Calculated minimum direct gap and effective hole mass of crystals of space group R3m

For 7 crystals of space group R3m, the minimum direct gap and effective hole mass were calculated with PBEsol using FLEUR, and the values are given below. Relaxation of the crystal structures was carried out earlier with r2SCAN. The mean atomic mass in the table is not a result of the calculations but follows from the formula.

| crystal | minimum direct gap (eV) | hole mass (mₑ) | mean atomic mass (u) |
|---|---|---|---|
| Ga3In2P5 | 0.742 | 0.2 | 59.37 |
| AlGaAsP | 1.178 | 0.2 | 50.65 |
| GePbTeS | 0.726 | 0.3 | 109.87 |
| ZrSiC2 | 0.984 | 0.8 | 35.83 |
| AlGaSbAs | 0.349 | 0.1 | 73.35 |
| GeTe | 0.729 | 0.2 | 100.11 |
| InAlSb2 | 0.310 | 0.1 | 96.33 |

Crystals with a larger minimum direct gap tend to have a lower mean atomic mass. One exception is given by GePbTeS, whose minimum direct gap (0.726 eV) is larger than that of InAlSb2 (0.310 eV) while its mean atomic mass (109.87 u) is higher than that of InAlSb2 (96.33 u).

GeTe and AlGaSbAs also depart from the tendency. Although a larger minimum direct gap is obtained for GeTe (0.729 eV, compared with 0.349 eV for AlGaSbAs), its mean atomic mass of 100.11 u is higher than the 73.35 u found for AlGaSbAs. Of all entries, AlGaAsP has the largest minimum direct gap, at 1.178 eV, while InAlSb2 has the smallest, at 0.310 eV. The minimum direct gap is nearly the same for Ga3In2P5 (0.742 eV) and GeTe (0.729 eV), but the mean atomic mass differs clearly: 59.37 u against 100.11 u.